Calculated mean nearest-neighbour distance and surface energy for films with (11-20) faces that contain carbon

The table below lists the mean nearest-neighbour distance and surface energy of 7 films with (11-20) faces that contain carbon, calculated with PET-MAD-S 1.6 in UPET 0.3.1.

\begin{tabular}{lrrrr}
\hline
crystal & crystal structure & film & mean nearest-neighbour distance (Å) & surface energy (J/m²) \\
\hline
Al2TeC(11-20) & R3m & 16.3 Å & 2.1008 & 0.2 \\
Ti3WC4(11-20) & R-3m & 6.1 Å & 2.0202 & 3.5 \\
Ti2C(11-20) & R-3m & 7.6 Å & 2.0574 & 3.2 \\
Ga2CS(11-20) & R3m & 8.8 Å & 2.0278 & 1.1 \\
Al2CS(11-20) & R3m & 3.4 Å & 2.0019 & 0.8 \\
Ti4InSbC2(11-20) & P-6m2 & 4.8 Å & 2.2511 & 2.1 \\
ZrNbC2(11-20) & R-3m & 8.1 Å & 2.1822 & 3.4 \\
\hline
\end{tabular}

No clear trend connects the surface energy with the mean nearest-neighbour distance for these crystals. The largest mean nearest-neighbour distance in the table belongs to Ti4InSbC2(11-20), with 2.2511 Å. The smallest belongs to Al2CS(11-20), with 2.0019 Å.